**Computed band gaps of crystals of four elements**

Calculations with PBE in ABINIT give the band gaps of 8 crystals of four elements. The table collects the results. The structures used here come from an earlier relaxation with LDA. The mean atomic mass in the table was not computed. It is fixed by the chemical formula.

```
crystal     structure  mean atomic mass (u)  band gap (eV)
AlGaP2O8           C2                 23.89           5.22
ZrHfSi2O8       I-4m2                 37.82           4.97
TaAlSi2O8       I-4m2                 32.67           4.06
BaTiV2O8        I-4m2                 34.59           1.57
RbGaCuN2        P-4m2                 49.35           0.00
Ga5InSbAs5       P3m1                 79.98           0.00
TaCrWC          P-6m2                107.20           0.00
WMoSi2Ge2        Amm2                 80.20           0.00
```

On average, the band gap is 3.95 eV for the 4 crystals that contain oxygen, and 0.00 eV for the rest. Crystals with a higher mean atomic mass tend to have a smaller band gap. The rule is not strict. Compare ZrHfSi2O8 and TaAlSi2O8. The mean atomic mass of ZrHfSi2O8 is higher, at 37.82 u against 32.67 u. Yet its band gap is larger: 4.97 eV against 4.06 eV. With PBE, calculated band gaps tend to fall below measured values. Such calculations do not settle whether these crystals can all be made. Some have only been described on paper.